For 13 crystals that contain germanium, the minimum direct gaps were calculated with HSE06@PBE using GPAW 26.7.0, and the results are given below. These calculations start from structures relaxed with another method, r2SCAN. Values of mean atomic mass follow from each formula and are not outputs of the calculations.

| crystal | structure | mean atomic mass (u) | minimum direct gap (eV) |
|---|---|---|---|
| SiGeO4 | Pnc2 | 27.45 | 5.3 |
| Si3Ge3N8 | Pm | 29.59 | 5.0 |
| MgGeN2 | R3m | 31.24 | 1.5 |
| MgGe3O7 | C2 | 32.20 | 4.9 |
| SiGe5N8 | R-3m | 35.95 | 3.4 |
| ZrGe3O8 | P-4m2 | 36.43 | 3.1 |
| Ge3SnO8 | P2/m | 38.72 | 3.1 |
| SiGeSn2O8 | Imm2 | 38.84 | 3.6 |
| GeSnO4 | P321 | 42.56 | 4.0 |
| Ca3GeS | Imma | 44.98 | 1.2 |
| Ge3Sn3N8 | P-6 | 49.01 | 2.0 |
| SiGe | I2_12_12_1 | 50.36 | 1.2 |
| SiGe2 | I4_1/amd | 57.78 | 1.0 |

In this table, the mean atomic mass tends to fall as the minimum direct gap rises. Against this tendency, GeSnO4 combines a larger minimum direct gap than MgGeN2 (4.0 eV against 1.5 eV) with a mean atomic mass that is higher (42.56 u against 31.24 u).